Calculated minimum direct gap and effective electron mass of crystals that contain oxygen

The minimum direct gap and effective electron mass of 10 crystals that contain oxygen are listed below. They were computed with VASP 6.6.1, using r2SCAN. The geometry of each crystal was relaxed beforehand, using r2SCAN+rVV10. Unlike the other columns, the mean atomic mass comes from the formula alone.

\begin{tabular}{lrrr}
\hline
crystal & minimum direct gap (eV) & mean atomic mass (u) & electron mass (mₑ) \\
\hline
Sr2TaBiO6 (Pmm2) & 2.56 & 66.12 & 2.6 \\
Pb3SO6 (Cmcm) & 3.13 & 74.97 & 0.8 \\
B2O3 (R-3c) & 5.80 & 13.92 & 0.7 \\
TaSn2BiO6 (Pmm2) & 1.98 & 72.33 & 0.6 \\
Sc2Ge2O5 (P-3m1) & 1.12 & 35.02 & 0.6 \\
ZnGeO2 (P4mm) & 2.18 & 42.50 & 0.6 \\
Mg2ZnGe3O6 (Pm) & 1.97 & 35.66 & 0.5 \\
ZnSnO2 (P4mm) & 2.17 & 54.02 & 0.5 \\
Lu2Ge2O5 (P-3m1) & 1.01 & 63.91 & 0.4 \\
Tl2O (R-3m) & 0.94 & 141.59 & 0.2 \\
\hline
\end{tabular}

The effective electron mass ranges from 0.2 mₑ for Tl2O to 2.6 mₑ for Sr2TaBiO6. In most cases, a larger effective electron mass goes with a larger minimum direct gap. Sc2Ge2O5 and ZnSnO2 go against this tendency. The effective electron mass of Sc2Ge2O5 is larger, 0.6 mₑ against 0.5 mₑ. Yet its minimum direct gap is smaller, 1.12 eV against 2.17 eV.